### Table of band gap and elastic constant C33 for crystals of three elements

For 14 crystals of three elements, we calculated the band gap and elastic constant C33 with PBE, using VASP, and gathered the results in the table.

```
crystal            band gap (eV)  C33 (GPa)
YPO4 (I4_1/amd)             5.88        345
AlGa4P5 (I-4m2)             1.61        126
Zn3TeS2 (I-4m2)             1.07         79
AlIn2N3 (P-3m1)             0.92        395
K2PtC2 (P-3m1)              0.92        325
Y2AlN3 (P-3m1)              0.50        363
InCuO2 (P6_3/mmc)           0.24        303
TaMoSi2 (R-3m)              0.00        180
In2SbP (P3m1)               0.00         94
Zn2PbN2 (P-3m1)             0.00        157
AlCoCu (P3m1)               0.00        256
Rb2Sn2O5 (P4/mmm)           0.00         94
LuInN2 (P4/mmm)             0.00        297
TaAlRu2 (P4/mmm)            0.00        418
```

TaAlRu2 has the highest elastic constant C33 in the table, at 418 GPa, and Zn3TeS2 the lowest, at 79 GPa. Sorting the crystals by elastic constant C33 does not bring any clear order to their band gaps.